Ionisation energy and band gap of films with (100) faces that contain sulfur

This table gathers calculated values of ionisation energy and band gap for 18 films with (100) faces that contain sulfur. The calculations used HSE06@PBE and were run in GPAW 26.7.0. Structural relaxation was done separately, with r2SCAN.

| crystal | crystal structure | film | ionisation energy (eV) | band gap (eV) |
|---|---|---|---|---|
| CaSO4(100) | Cmcm | 7.0 Å | 8.77 | 7.47 |
| NaLuSeS(100) | I4_1md | 11.2 Å | 5.75 | 3.29 |
| Zn2CdS3(100) | Cmc2_1 | 11.9 Å | 7.01 | 3.27 |
| MgCd2S3(100) | Pmn2_1 | 6.1 Å | 6.71 | 3.15 |
| ZrSO(100) | P4/nmm | 7.2 Å | 6.42 | 2.98 |
| Cd5SeS4(100) | Imm2 | 4.2 Å | 6.57 | 2.92 |
| CdHgS2(100) | Pmn2_1 | 4.2 Å | 6.57 | 2.77 |
| Li2GePbS4(100) | I-42m | 9.7 Å | 6.76 | 2.73 |
| Zn2CdSeS2(100) | I-4m2 | 9.9 Å | 6.47 | 2.71 |
| RbKS3(100) | Cmc2_1 | 11.0 Å | 5.29 | 2.47 |
| Cd3Se2S(100) | I-4m2 | 6.5 Å | 6.25 | 2.31 |
| Cd3SeS2(100) | Imm2 | 10.4 Å | 6.46 | 2.29 |
| LaHS(100) | P4/nmm | 8.1 Å | 4.56 | 2.24 |
| InAgS2(100) | Pna2_1 | 10.5 Å | 6.50 | 1.87 |
| BaTeS2(100) | P-42_1m | 10.8 Å | 5.63 | 1.84 |
| CdBiS2Br(100) | C2/m | 6.6 Å | 5.69 | 1.78 |
| SrAgSF(100) | P4/nmm | 6.1 Å | 4.40 | 1.62 |
| Pb2SeS(100) | P4/nmm | 6.4 Å | 4.89 | 1.12 |

The band gap and the ionisation energy broadly rise together: where the band gap is larger, the ionisation energy is mostly higher. NaLuSeS(100) and Li2GePbS4(100) go against this trend: NaLuSeS(100) has the larger band gap of the two (3.29 eV against 2.73 eV), yet its ionisation energy is lower (5.75 eV against 6.76 eV).